## Crystals of space group P6/mmm: mean nearest-neighbour distance, maximum zone-centre phonon frequency without LO shift, density and formation energy

Below are mean nearest-neighbour distance, maximum zone-centre phonon frequency without LO shift, density and formation energy of 7 crystals of space group P6/mmm, all computed with PBEsol in SIESTA.

| crystal | mean nearest-neighbour distance (Å) | max. phonon at Γ, no LO shift (cm⁻¹) | density (g/cm³) | formation energy (eV/atom) |
|---|---|---|---|---|
| SrCu5 | 2.5661 | 283.6 | 7.32 | −0.02 |
| CdCu5 | 2.4745 | 351.4 | 8.87 | 0.10 |
| Pb2Bi | 3.2891 | 87.3 | 11.21 | 0.08 |
| YH2Cl | 2.2929 | 1339.0 | 3.24 | −1.28 |
| LaH2Cl | 2.4712 | 1153.0 | 3.62 | −1.20 |
| YB2 | 2.1590 | 643.7 | 5.17 | −0.71 |
| ScH2Cl | 2.1280 | 1354.6 | 2.64 | −1.18 |

- The formation energy is highest for CdCu5, at 0.10 eV/atom, and lowest for YH2Cl, at −1.28 eV/atom.
- By and large, the crystals with the higher density are also those with the higher formation energy.
- Against this tendency, the density of Pb2Bi exceeds that of CdCu5 (11.21 g/cm³ against 8.87 g/cm³), while its formation energy is lower: 0.08 eV/atom against 0.10 eV/atom.
- The 3 crystals that contain chlorine have a mean formation energy of −1.22 eV/atom. The others average −0.14 eV/atom.